Values of mean nearest-neighbour distance, Poisson's ratio and longitudinal speed of sound calculated for crystals that contain antimony

For 12 crystals that contain antimony, the mean nearest-neighbour distance, Poisson's ratio and longitudinal speed of sound were calculated with PET-OMat-S. The calculations were performed with UPET, and the results are collected in the table.

```
crystal	mean nearest-neighbour distance (Å)	Poisson's ratio	longitudinal speed of sound (km/s)
In4SbAs3 (Pmm2)	2.7050	0.2812	3.7
In4SbP2N (P-4m2)	2.4934	0.3189	4.1
In6Sb5As (Cm)	2.8095	0.3009	3.5
B2SbAs (P-4m2)	2.1624	0.1636	6.4
SnSb2Te2Se2 (R-3m)	2.9739	0.3436	3.3
AlIn2Sb2N (P3m1)	2.4040	0.3603	3.5
Ga4SbAsP2 (R3m)	2.4377	0.2436	4.8
Cs3SbAsI9 (P3m1)	3.1862	0.2801	1.7
Al2GaInSb4 (I-42m)	2.7162	0.2666	4.1
Zn3Ga3Sb2AsS3 (Cm)	2.4426	0.2549	4.5
Al2Ga3Sb3N2 (Cm)	2.1930	0.3213	4.5
InB2Sb3 (Imm2)	2.3996	0.2605	4.4
```

Of the crystals listed, Cs3SbAsI9 has the largest mean nearest-neighbour distance (3.1862 Å) and B2SbAs the smallest mean nearest-neighbour distance (2.1624 Å). The mean nearest-neighbour distances and longitudinal speeds of sound in the table are broadly anticorrelated: crystals with a larger mean nearest-neighbour distance mostly show a lower longitudinal speed of sound.

This trend is not followed by In4SbP2N and AlIn2Sb2N. For In4SbP2N, the mean nearest-neighbour distance is 2.4934 Å and the longitudinal speed of sound is 4.1 km/s, while for AlIn2Sb2N they are 2.4040 Å and 3.5 km/s. Thus the mean nearest-neighbour distance of In4SbP2N is larger, but its longitudinal speed of sound is higher. Comparable values of the mean nearest-neighbour distance are obtained for B2SbAs and Al2Ga3Sb3N2 (2.1624 Å and 2.1930 Å). Their longitudinal speeds of sound, however, are clearly different: 6.4 km/s for B2SbAs and 4.5 km/s for Al2Ga3Sb3N2.